We report here the minimum direct gap and ionisation energy of 7 films with (111) faces, as calculated at the HSE06 level in VASP. Prior to these calculations, all structures were relaxed with PBE.

| crystal | crystal structure | film | minimum direct gap (eV) | ionisation energy (eV) |
|---|---|---|---|---|
| PbF2(111) | fluorite | 3.5 Å | 5.71 | 7.92 |
| Ge(111) | diamond | 10.0 Å, H-capped | 1.02 | 4.87 |
| Cs2TeCl6(111) | Fm-3m | 6.2 Å | 3.91 | 6.72 |
| Rb2SnBr6(111) | Fm-3m | 6.4 Å | 2.77 | 7.30 |
| Ag2O(111) | Pn-3m | 5.6 Å | 1.58 | 6.07 |
| Cu2O(111) | Pn-3m | 5.0 Å | 2.01 | 6.09 |
| Si(111) | diamond | 19.0 Å, H-capped | 2.33 | 5.10 |

A higher ionisation energy is, on the whole, accompanied by a larger minimum direct gap. This tendency is not without exceptions. Rb2SnBr6(111) has a higher ionisation energy than Cs2TeCl6(111) (7.30 eV against 6.72 eV), yet its minimum direct gap is smaller (2.77 eV against 3.91 eV). The highest ionisation energy in the table is that of PbF2(111) (7.92 eV), and the lowest is that of Ge(111) (4.87 eV).